# Crystals of space group Fmm2 that contain phosphorus: effective electron mass, effective hole mass, band gap and lattice parameter a

This entry gives effective electron mass, effective hole mass, band gap and lattice parameter a for 15 crystals of space group Fmm2 that contain phosphorus. The values come from PBEsol calculations in VASP.

<table>
<tr><th>crystal</th><th>electron mass (mₑ)</th><th>hole mass (mₑ)</th><th>band gap (eV)</th><th>a (Å)</th></tr>
<tr><td>ScAl3Ga4P8</td><td>0.43</td><td>0.463</td><td>1.50</td><td>7.77</td></tr>
<tr><td>Al2In2AsP3</td><td>0.31</td><td>0.216</td><td>1.28</td><td>8.07</td></tr>
<tr><td>Al2GaIn5P8</td><td>0.11</td><td>0.204</td><td>1.23</td><td>8.08</td></tr>
<tr><td>Sc3AlGa4P8</td><td>0.73</td><td>0.820</td><td>1.03</td><td>7.85</td></tr>
<tr><td>Ca12BiSb3P2O3</td><td>0.23</td><td>0.279</td><td>0.95</td><td>6.48</td></tr>
<tr><td>Al2In2As3P</td><td>0.07</td><td>0.145</td><td>0.85</td><td>8.22</td></tr>
<tr><td>Ca12Bi2Sb3PO3</td><td>0.22</td><td>0.240</td><td>0.84</td><td>6.55</td></tr>
<tr><td>Cs2Zr2Au2PN3</td><td>0.29</td><td>0.335</td><td>0.71</td><td>7.13</td></tr>
<tr><td>Al2Ga5InSb2P6</td><td>0.11</td><td>0.182</td><td>0.62</td><td>8.02</td></tr>
<tr><td>AlIn3As2P2</td><td>0.05</td><td>0.117</td><td>0.59</td><td>8.29</td></tr>
<tr><td>Rb2Ti2Cu2PN3</td><td>0.89</td><td>0.998</td><td>0.58</td><td>7.33</td></tr>
<tr><td>Al8SbAs4PN2</td><td>0.12</td><td>0.261</td><td>0.45</td><td>7.66</td></tr>
<tr><td>Rb2Ti2Ag2PN3</td><td>0.50</td><td>0.964</td><td>0.45</td><td>7.64</td></tr>
<tr><td>Al3InSb2P2</td><td>0.16</td><td>0.179</td><td>0.43</td><td>8.31</td></tr>
<tr><td>Ga2In2SbP3</td><td>0.05</td><td>0.084</td><td>0.31</td><td>8.18</td></tr>
</table>

There is a tendency here. Crystals with a larger lattice parameter a usually have a smaller effective hole mass. Sc3AlGa4P8 goes against this: its lattice parameter a is larger than that of Ca12Bi2Sb3PO3 (7.85 Å against 6.55 Å), yet its effective hole mass is larger (0.820 mₑ against 0.240 mₑ). Lattice parameter a ranges from 6.48 Å for Ca12BiSb3P2O3 to 8.31 Å for Al3InSb2P2.